Computed mean nearest-neighbour distance and surface energy of films that contain fluorine

The following mean nearest-neighbour distance and surface energy values were obtained from SevenNet calculations with SevenNet-0. The set comprised 13 films that contain fluorine.

| crystal | crystal structure | film | mean nearest-neighbour distance (Å) | surface energy (J/m²) |
|---|---|---|---|---|
| PbF2(111) | fluorite | 13.8 Å | 2.49 | 0.21 |
| SrPbF4(11-20) | R-3m | 6.2 Å | 2.47 | 0.45 |
| CaClF(11-20) | P6_3/mmc | 3.9 Å | 2.41 | 0.37 |
| NaBiF4(11-20) | R-3m | 4.1 Å | 2.22 | 0.22 |
| SnF2(001) | P4_12_12 | 10.6 Å | 2.12 | 0.14 |
| NaBiF6(001) | Fm-3m | 8.6 Å | 2.07 | 0.02 |
| HfNF(100) | Pmn2_1 | 6.6 Å | 1.99 | 1.32 |
| MgF2(100) | rutile | 11.7 Å | 1.98 | 0.67 |
| K2SiF6(110) | Fm-3m | 11.7 Å | 1.96 | 0.18 |
| MgZnNF(11-20) | P-6m2 | 7.0 Å | 1.94 | 0.63 |
| PdF4(110) | I4_1md | 9.3 Å | 1.93 | 0.32 |
| RbSrCO3F(11-20) | P-6m2 | 13.2 Å | 1.86 | 0.43 |
| LiAlF4(110) | P-43m | 11.7 Å | 1.73 | 0.26 |

Across these crystals, the surface energy gave no useful indication of the mean nearest-neighbour distance. Of all entries, PbF2(111) had the largest mean nearest-neighbour distance (2.49 Å) and LiAlF4(110) the smallest (1.73 Å).